**Basal-plane product of resistivity and mean free path and c-axis phonon-limited resistivity at 300 K of crystals of two elements**

Using the unnamed code, the basal-plane product of resistivity and mean free path and c-axis phonon-limited resistivity at 300 K were calculated at the PBEsol level for 20 crystals of two elements, and the values are summarised in the following table.

```
crystal  structure  basal-plane product of resistivity and mean free path (×10⁻¹⁶ Ω m²)  c-axis phonon-limited resistivity at 300 K (μΩ cm)
Nb2W3         R-3m                                                                8.403                                                 5.1
Al4Ag         I4/m                                                                7.986                                                 5.7
LiPd       WC type                                                                7.649                                                 9.6
AuPt2       I4/mmm                                                                5.864                                                11.3
RhRu2    CdI2 type                                                                3.618                                                12.9
CuRh          P3m1                                                                6.498                                                13.4
PtSn     NiAs type                                                                8.481                                                14.2
Hf2Pd       I4/mmm                                                               12.127                                                17.1
Al5Mo          R32                                                               21.007                                                18.1
In3Rh2       P-3m1                                                                9.191                                                18.5
NbC      NiAs type                                                               15.923                                                19.0
CuRu5        P-6m2                                                                4.957                                                20.1
PtSb     NiAs type                                                               10.159                                                20.6
CoSn2       I4/mcm                                                               12.076                                                23.6
Li3Zn2        R-3m                                                                8.741                                                26.5
TaSb2       I4/mcm                                                               16.324                                                28.0
Ta2V        I4/mmm                                                                4.250                                                29.8
AlRu5        P-6m2                                                                5.652                                                34.8
Ti2N      I4_1/amd                                                               15.941                                                38.1
TiS         P4/nmm                                                                5.930                                               220.6
```

We find no evident correlation between the c-axis phonon-limited resistivity at 300 K and the basal-plane product of resistivity and mean free path across these crystals. At 21.007 ×10⁻¹⁶ Ω m², the basal-plane product of resistivity and mean free path of Al5Mo is the largest in the set. The smallest value, 3.618 ×10⁻¹⁶ Ω m², belongs to RhRu2.